We calculated the volume per atom and density of 7 crystals of space group P3m1. The method was rev-vdW-DF2, and the program was VASP. The results fill the table below. One column needs no calculation. The mean atomic mass comes straight from the formula.

```
crystal,mean atomic mass (u),volume per atom (Å³),density (g/cm³)
Mo4Se3S5,65.08,18.8,5.8
Co2PBr,57.19,18.1,5.3
Ge2Sb2Se5,87.07,24.9,5.8
HfSnPbC,129.10,23.0,9.3
ScAl3B2N6,19.30,9.6,3.3
AlB3As2N6,24.44,10.8,3.8
GeS,52.34,23.4,3.7
```

At the top for density stands HfSnPbC, with 9.3 g/cm³. At the bottom stands ScAl3B2N6, with 3.3 g/cm³. In most cases, the crystal with the higher mean atomic mass also has the higher density. The tendency does not hold for GeS and AlB3As2N6. With 52.34 u against 24.44 u, GeS has the higher mean atomic mass, but with 3.7 g/cm³ against 3.8 g/cm³, its density is lower.